Distance to the site's neighbours and change in volume per atom in a set of point defects in crystals that contain oxygen

All of the numbers in the following table come from calculations with SevenNet-0+D3(BJ), run in SevenNet 0.13.0. They give the distance to the site's neighbours and change in volume per atom of 10 point defects in crystals that contain oxygen.

| crystal | crystal structure | defect | mean distance to neighbours (Å) | change in volume (%) |
|---|---|---|---|---|
| TiGeO4 | Cmmm | 25% N | 1.9574 | 2.624 |
| MgSiO3 | C2/m | N-doped, cell of 30 atoms | 1.6917 | 1.381 |
| K2Al2Sb2O7 | P-3m1 | Sn-doped, cell of 26 atoms | 1.9938 | 1.151 |
| Al2Ga2SiO8 | Cm | 6.25% N | 1.8849 | 1.135 |
| ScAl3O6 | R3 | N-doped, cell of 40 atoms | 1.9756 | 0.557 |
| In2Si2O7 | C2/m | Sb-doped, cell of 55 atoms | 2.2813 | 0.494 |
| Ta2O5 | Cmmm | Nb-doped, cell of 28 atoms | 2.0164 | 0.221 |
| LiScBi2O7 | C2 | 4.76% N | 2.1683 | 0.181 |
| MgZn5O6 | P3m1 | Li-doped, cell of 36 atoms | 1.9754 | -0.982 |
| Ba2H3NO6 | P-62m | Y-doped, cell of 24 atoms | 2.6065 | -9.638 |

As a rule of thumb for this table, a larger change in volume per atom mostly comes with a smaller distance to the site's neighbours, even if not every pair of crystals follows it. Not every pair follows the trend, however. Sb-doped In2Si2O7 has a larger change in volume per atom than Li-doped MgZn5O6, with 0.494 % compared with -0.982 %, but its distance to the site's neighbours of 2.2813 Å is larger than the 1.9754 Å of Li-doped MgZn5O6.